### Mean nearest-neighbour distance, bulk modulus and Young's modulus for crystals of space group I4mm that contain platinum

Below are the mean nearest-neighbour distance, bulk modulus and Young's modulus of 9 crystals of space group I4mm that contain platinum. These were computed, not measured. We used EAM as run in LAMMPS.

```
crystal        mean nearest-neighbour distance (Å)  bulk modulus (GPa)  Young's modulus (GPa)
Au6Pt6W3Mo                                    2.81              185.17                     84
Au3Pt3WMo                                     2.80              179.93                     85
Au6Pt6WMo3                                    2.80              173.23                     86
AgAu5Pt6                                      2.77              188.62                    110
CoPdPt                                        2.61              237.86                    190
Fe2Co6Ni6PdPt                                 2.50              175.05                    164
CoNiPt                                        2.50              192.52                    154
Fe2Co2Ni3Pt                                   2.50              171.44                    152
FeNi3Pt                                       2.47              163.65                    121
```

A larger mean nearest-neighbour distance generally went with a lower Young's modulus. This was a tendency, not a strict rule. An exception appeared with CoPdPt. Its mean nearest-neighbour distance of 2.61 Å exceeded the 2.47 Å of FeNi3Pt. Its Young's modulus of 190 GPa was nonetheless higher than that of FeNi3Pt, which was 121 GPa. Au6Pt6W3Mo had the largest mean nearest-neighbour distance in the table, 2.81 Å. FeNi3Pt had the smallest, 2.47 Å.

A calculation of this kind says nothing on whether a crystal can be made. Some of these are known only on paper.